Listed here are 20 crystals of three elements with their net spin moment per atom and formation energy. These are calculated values, obtained with PBE+U in VASP, not measurements. The mean atomic mass listed here follows from the formula alone and is not an output of the calculations.

| crystal | structure | net moment per atom (μB) | formation energy (eV/atom) | mean atomic mass (u) |
|---|---|---|---|---|
| Li5V2F13 | C2/m | 0.1 | -3.06 | 19 |
| Cs3MnF6 | P-1 | 0.4 | -2.97 | 57 |
| Sr4V2O9 | P6_3/m | 0.0 | -2.96 | 40 |
| BaGdCl5 | C2/c | 1.0 | -2.85 | 67 |
| Li5NiF8 | C2/m | 0.2 | -2.85 | 18 |
| Ca4Mn3O10 | I4/mmm | 0.2 | -2.57 | 29 |
| Mn3O4F2 | Pnnm | 1.2 | -2.15 | 30 |
| CoCuF5 | Pnma | 0.0 | -2.02 | 31 |
| NaMn7O12 | Im-3 | 1.3 | -1.95 | 30 |
| Mn2SbO4 | P-1 | 0.7 | -1.81 | 42 |
| Rb6Ni2O5 | P4_2/mnm | 0.0 | -1.22 | 55 |
| CdCo6O8 | I4/mmm | 0.0 | -1.13 | 40 |
| Gd3Au5Ru | R-3 | 2.4 | -0.55 | 173 |
| Gd3Ga8Au3 | Immm | 1.5 | -0.54 | 116 |
| SrEuSn3 | Pnna | 1.4 | -0.49 | 119 |
| Gd2In8Pt | P4/mmm | 1.3 | -0.43 | 130 |
| Gd3Ga4Cu8 | P6_3mc | 1.5 | -0.33 | 84 |
| GdFe6Ge6 | Cmcm | 0.3 | -0.26 | 71 |
| GdAg3Si2 | Imma | 1.2 | -0.10 | 90 |
| Eu2CoC4 | Ibam | 2.0 | 0.04 | 59 |

Of the crystals listed, Eu2CoC4 has the highest formation energy, at 0.04 eV/atom, and Li5V2F13 has the lowest formation energy, at -3.06 eV/atom. As a rule, crystals with a higher formation energy also have a higher mean atomic mass, though the tendency is not strict. One exception is Eu2CoC4. Its formation energy is higher than that of Gd3Au5Ru (0.04 eV/atom against -0.55 eV/atom), yet its mean atomic mass is lower (59 u against 173 u). For the 5 crystals that contain fluorine, the mean formation energy comes to -2.61 eV/atom. The remaining crystals give a mean of -1.14 eV/atom.